## Calculated mean nearest-neighbour distance, elastic constant C11 and elastic constant C44 for crystals of space group R3m that contain phosphorus

This entry collects mean nearest-neighbour distance, elastic constant C11 and elastic constant C44 of 20 crystals of space group R3m that contain phosphorus, each obtained with PET-MAD-S 1.6 in UPET 0.3.1.

| crystal | mean nearest-neighbour distance (Å) | C11 (GPa) | C44 (GPa) |
|---|---|---|---|
| AlIn4Sb2P3 | 2.5821 | 91 | 24 |
| TiWPC | 2.2292 | 351 | 126 |
| B4P3N | 1.8179 | 352 | 155 |
| In4Sb2PN | 2.5103 | 74 | 19 |
| Ga4InAs3P2 | 2.4190 | 124 | 34 |
| GaTlAsP | 2.4990 | 97 | 26 |
| In4BSb2P3 | 2.4909 | 58 | 24 |
| GaIn4Sb2P3 | 2.5832 | 87 | 24 |
| Al4P3N | 2.1870 | 159 | 51 |
| Al2AsP | 2.3962 | 139 | 38 |
| AlB4As2P3 | 2.0343 | 260 | 86 |
| MgSiAsP | 2.3433 | 83 | 22 |
| Zn2Pb2As3P | 2.5238 | 101 | 24 |
| Al4As3P | 2.4251 | 134 | 36 |
| Ga4P3N | 2.2020 | 168 | 51 |
| BaHfBiP | 2.9030 | 95 | 50 |
| Al5As2P2N | 2.2517 | 125 | 42 |
| Al5SbAs3P | 2.4560 | 120 | 34 |
| AlB4P5 | 1.9998 | 285 | 92 |
| B5As2P2N | 1.8751 | 285 | 128 |

As a rule, though not strictly, the elastic constant C11 falls as the mean nearest-neighbour distance rises in this table. The tendency does not hold for Zn2Pb2As3P and MgSiAsP. With a larger mean nearest-neighbour distance (2.5238 Å against 2.3433 Å), Zn2Pb2As3P still has a higher elastic constant C11 (101 GPa against 83 GPa).